The data cover 11 point defects in crystals that contain iridium. Their distance to the site's neighbours and change in volume per atom were computed in SevenNet at the SevenNet-0 level.

```
crystal     crystal structure                      defect  mean distance to neighbours (Å)  change in volume (%)
BaIr2B2                I4/mmm  Cl-doped, cell of 25 atoms                             2.94                  2.34
Ti3Ir                   Pm-3n  Pt-doped, cell of 32 atoms                             2.82                  0.13
PdPt2IrSi4                 Pm  In-doped, cell of 32 atoms                             2.81                  1.98
Ir3W                 P6_3/mmc  Re-doped, cell of 24 atoms                             2.77                 -0.10
Ir3Mo                P6_3/mmc  Cu-doped, cell of 24 atoms                             2.75                 -0.48
V3Ir                    Pm-3n  Ru-doped, cell of 32 atoms                             2.66                 -0.37
ScIr2             cubic Laves                      25% Pt                             2.64                  0.95
Ni3IrSi3Ge                 Pm                    8.33% Sb                             2.63                  2.33
Mn3Ir                P6_3/mmc                    8.33% Mo                             2.62                  3.16
SmScIr4                 F-43m                      25% Fe                             2.54                 -5.80
Al4Co3Ir               P4/mmm                    16.7% Mn                             2.51                  0.77
```

The distance to the site's neighbours ranges from 2.51 Å for Al4Co3Ir with 16.7% Mn to 2.94 Å for Cl-doped BaIr2B2. No clear link between the change in volume per atom and the distance to the site's neighbours appears in these data.